# Density and volume per atom in crystals that contain potassium

This table reports calculated density and volume per atom for 20 crystals that contain potassium. The calculations used r2SCAN in GPAW 26.7.0. The mean atomic mass requires no calculation, since it is fixed by the chemical formula.

```
crystal,density (g/cm³),mean atomic mass (u),volume per atom (Å³)
KNa3H4 (Pm-3m),1.43,14.0,16.3
KNa2ScF6 (Fm-3m),2.33,24.4,17.4
K2NiF6 (Fm-3m),3.25,27.9,14.2
K2NiF4 (I4/mmm),3.39,30.4,14.9
KNiF3 (cubic perovskite),3.97,31.0,13.0
KAlAgF5 (Pmmm),3.73,33.6,14.9
KIF4 (I4/mcm),3.50,40.3,19.2
KAl2Ga (F-43m),3.08,40.7,21.9
K2PtF6 (P-3m1),4.89,43.0,14.6
KNaSe (half-Heusler),2.43,47.0,32.2
K4ZnAs2 (R-3m),2.45,53.1,36.0
KTaO3 (R-3),5.85,53.6,15.2
K3BiCl6 (Fm-3m),2.54,53.9,35.3
KICl2 (R-3m),3.06,59.2,32.1
KNaTe (P4/nmm),3.00,63.2,35.0
KHgCl3 (cubic perovskite),3.92,69.2,29.3
KI (Cmcm),3.29,83.0,41.9
KTaSe3 (cubic perovskite),5.77,91.4,26.3
KSn2 (cubic Laves),4.95,92.2,30.9
K2Pb3Bi (R-3m),7.10,151.5,35.4
```

In most cases, the mean atomic mass is higher where the volume per atom is larger. K4ZnAs2 and KTaSe3 run counter to this trend. The volume per atom is 36.0 Å³ for K4ZnAs2 and 26.3 Å³ for KTaSe3, whereas the mean atomic mass is 53.1 u and 91.4 u, so that the mean atomic mass of K4ZnAs2 is lower despite its larger volume per atom. K3BiCl6 and K2Pb3Bi have nearly the same volume per atom (35.3 Å³ and 35.4 Å³), but their mean atomic mass differs clearly: 53.9 u against 151.5 u.